**Density and mean nearest-neighbour distance of crystals that contain nitrogen**

What follows are the calculated density and mean nearest-neighbour distance of 11 crystals that contain nitrogen. The method was SevenNet-l3i5, and the program was SevenNet. The mean atomic mass is not a computed result. It follows directly from each formula.

| crystal | structure | mean atomic mass (u) | density (g/cm³) | mean nearest-neighbour distance (Å) |
|---|---|---|---|---|
| Na3PN2O6 | Imm2 | 18.66 | 2.1 | 1.62 |
| Na4PNF2 | P3m1 | 21.87 | 2.2 | 2.21 |
| GeN2 | Pa-3 | 33.55 | 6.2 | 1.62 |
| AlGaPN | Pmc2_1 | 35.42 | 3.9 | 2.04 |
| TiV2MoN4 | P3m1 | 37.72 | 6.6 | 2.10 |
| ZrNbN2 | P4/mmm | 53.04 | 7.6 | 2.26 |
| MoN | zinc blende | 54.98 | 7.1 | 2.02 |
| TaCrN2 | P4/mmm | 65.24 | 10.9 | 2.14 |
| HfMoN2 | P-6m2 | 75.61 | 11.3 | 2.24 |
| WMoN2 | Pmma | 76.95 | 12.5 | 2.19 |
| La4Se3N2 | Pnnm | 91.17 | 5.7 | 2.62 |

WMoN2 has the highest density in the table. The lowest belongs to Na3PN2O6. Look down the table, and a pattern appears. A higher density generally goes with a higher mean atomic mass. ZrNbN2 and La4Se3N2 go against this tendency. ZrNbN2 has the higher density, 7.6 g/cm³ against 5.7 g/cm³. Yet its mean atomic mass is lower, 53.04 u against 91.17 u. Why is La4Se3N2 less dense than ZrNbN2 despite its heavier atoms? The answer lies in volume. An atom of La4Se3N2 takes up 26.3 Å³ on average. An atom of ZrNbN2 takes up 11.6 Å³, and that difference outweighs the mass. On average, the density is 2.7 g/cm³ for the 3 crystals that contain phosphorus. For the rest, it is 8.5 g/cm³.